Formation energy and lattice parameter a of crystals of space group R3c that contain oxygen

Below are 8 crystals of space group R3c that contain oxygen. For each one the table gives the formation energy and lattice parameter a, as calculated with HSE06 in VASP 6.6.1.

| crystal | formation energy (eV/atom) | a (Å) |
|---|---|---|
| AlBiO3 | -2.13 | 5.365 |
| ScAlO3 | -3.44 | 5.067 |
| LiTaO3 | -2.83 | 5.140 |
| AlGaO3 | -2.57 | 4.873 |
| ZnSiO3 | -2.18 | 4.847 |
| LiNbO3 | -2.72 | 5.130 |
| AlInO3 | -2.37 | 5.134 |
| ScGaO3 | -2.83 | 5.175 |

For formation energy, the extremes are AlBiO3 (-2.13 eV/atom), with the highest value, and ScAlO3 (-3.44 eV/atom), with the lowest value. For these crystals, formation energy and lattice parameter a do not follow each other in any clear way.